Volume per atom, formation energy, density of states near the Fermi level and density of crystals of three elements

Values of volume per atom, formation energy, density of states near the Fermi level and density for 15 crystals of three elements are given below. They were calculated with GPAW at the PBE level.

```
crystal    structure  volume per atom (Å³)  formation energy (eV/atom)  DOS within 0.2 eV of the Fermi level (states/eV per atom)  density (g/cm³)
RhIrO4          Cmmm                  10.8                     -0.7897                                                      0.546              9.2
ZrTaSe2        P-6m2                  21.8                     -0.5218                                                      1.013              8.2
GePb2C           R3m                  25.9                      0.9660                                                      0.269              8.0
Zr2CoAg         Amm2                  18.5                     -0.1010                                                      0.857              7.8
Zr2NbN3        P-6m2                  11.8                     -1.2822                                                      0.585              7.4
Zr3TiN4        Pm-3m                  11.5                     -1.7037                                                      0.399              6.8
TiNbGe          P3m1                  17.5                     -0.0813                                                      0.787              6.7
Mo2SbS2       P2_1/m                  19.3                     -0.5536                                                      0.346              6.5
ZrAlNi         P-62m                  16.0                     -0.6647                                                      0.531              6.1
Al3Co2Cu3      P-6m2                  13.3                     -0.1479                                                      0.676              6.1
Nb2MoSi6        Immm                  14.4                     -0.4672                                                      0.300              5.8
NaFeSn      P6_3/mmc                  19.5                      0.2901                                                      1.206              5.6
TiAlAs          Fdd2                  16.0                     -0.5541                                                      0.357              5.2
TiTaAl6         Cmmm                  16.0                     -0.3661                                                      0.299              5.1
Cs2Ba3Sr3        R3m                  66.8                      0.1501                                                      1.673              2.9
```

For Cs2Ba3Sr3 the volume per atom is 66.8 Å³, the largest value here. For RhIrO4 it is 10.8 Å³, the smallest value. Where the formation energy is higher, the volume per atom is mostly larger too. Compare TiNbGe with ZrTaSe2. The formation energy is -0.0813 eV/atom for TiNbGe and -0.5218 eV/atom for ZrTaSe2. The volume per atom is 17.5 Å³ for TiNbGe and 21.8 Å³ for ZrTaSe2, so TiNbGe has the smaller volume per atom despite its higher formation energy. The calculated volumes are from PBE. They are usually slightly larger than measured, so the densities are slightly low.